Crystals that contain bismuth compared by degree of spin polarisation near the Fermi level, density of states near the Fermi level and maximum atomic spin moment

The table lists the degree of spin polarisation near the Fermi level, density of states near the Fermi level and maximum atomic spin moment of 10 crystals that contain bismuth, calculated with WC in FLEUR. Structural relaxation had been carried out beforehand with PBE. Unlike the other columns, the mean atomic mass comes directly from the formula.

```
crystal            structure  mean atomic mass (u)  degree of spin polarisation (%)  DOS within 0.2 eV of the Fermi level (states/eV per atom)  max. spin moment of an atom (μB)
GaFe6Bi                P-6m2                  76.7                                3                                                        0.7                             2.392
Mn6GaBi                P-6m2                  76.0                                4                                                        1.0                             1.830
CrBiPO                P4/nmm                  77.0                               14                                                        0.4                             1.973
MnSnBi                  Fmmm                 127.5                               20                                                        0.6                             3.220
FeBiTe3     cubic perovskite                 129.5                               30                                                        1.0                             2.324
Mn2NiAuBi2               R3m                 130.6                               47                                                        0.2                             4.037
InCoAu2Bi               P3m1                 155.3                               57                                                        1.0                             1.738
ErBi               rock salt                 188.1                               94                                                        8.4                             2.505
Tb2BiO2               I4/mmm                 111.8                               95                                                        2.3                             5.846
Eu3BiP                 P-6m2                 139.2                               98                                                        1.3                             6.800
```

- The mean atomic mass and the degree of spin polarisation near the Fermi level tend to rise together.
- The tendency does not hold for Mn2NiAuBi2 and Tb2BiO2. Although Mn2NiAuBi2 has the higher mean atomic mass of the two (130.6 u, 111.8 u), its degree of spin polarisation near the Fermi level of 47 % is lower than the 95 % of Tb2BiO2.
- ErBi and Eu3BiP are a further exception. ErBi has the higher mean atomic mass (188.1 u against 139.2 u), yet its degree of spin polarisation near the Fermi level of 94 % is lower than that of Eu3BiP, which is 98 %.